The data set covers 13 sheets that contain oxygen. For each of them the table gives the band gap, electron affinity, effective electron mass and ionisation energy, calculated with PBEsol in Quantum ESPRESSO.

```
crystal,band gap (eV),electron affinity (eV),electron mass (mₑ),ionisation energy (eV)
HfO2,4.989,3.0,1.4,7.95
AlHO2,4.297,1.4,0.7,5.73
Na2SnH6O6,3.989,2.0,0.6,5.99
CaH2O2,3.703,1.2,0.8,4.87
MgH2O2,3.273,1.2,0.7,4.47
Ba3SO6,3.081,1.4,0.6,4.43
Pb3SO6,2.675,3.3,0.6,5.98
ZnH2O2,2.233,1.5,0.6,3.78
WO2,1.426,4.9,0.4,6.34
PdSeO3,1.183,4.1,1.9,5.33
Na2O,1.046,1.5,0.6,2.54
Cs2O,0.910,1.0,0.6,1.95
Rb2O,0.428,1.1,0.5,1.53
```

Most crystals with a larger electron affinity also come out with a higher ionisation energy. Na2O has a larger electron affinity than CaH2O2 (1.5 eV against 1.2 eV), yet its ionisation energy is lower (2.54 eV against 4.87 eV). I find the highest ionisation energy for HfO2 (7.95 eV) and the lowest ionisation energy for Rb2O (1.53 eV).